Computed Fermi velocities for crystals that contain tellurium

Values for Fermi velocities of 10 crystals that contain tellurium come from LDA calculations run in FLEUR. Geometries come from an earlier relaxation with rVV10. Only the mean atomic mass is not a calculated value. It follows from the formula.

```
crystal,structure,mean Fermi velocity (×10⁵ m/s),mean atomic mass (u)
IrTe2,CdI2 type,5.13,149.1
HgSnTeSe,R3m,6.98,131.5
RhTe2,CdI2 type,5.56,119.4
MoTe2,CdI2 type,3.12,117.0
ZrTe2,CdI2 type,4.07,115.5
CdSnTeSe,R3m,4.70,109.4
CrTe2,CdI2 type,4.61,102.4
TiTe2,CdI2 type,3.72,101.0
GeTe,zinc blende,3.45,100.1
FeTe,P4/nmm,2.42,91.7
```

HgSnTeSe has the highest Fermi velocity (6.98 ×10⁵ m/s), FeTe the lowest (2.42 ×10⁵ m/s). A higher mean atomic mass usually goes with a higher Fermi velocity. Compare MoTe2 and CrTe2: the mean atomic mass of MoTe2 is higher (117.0 u against 102.4 u), while its Fermi velocity is lower (3.12 ×10⁵ m/s against 4.61 ×10⁵ m/s).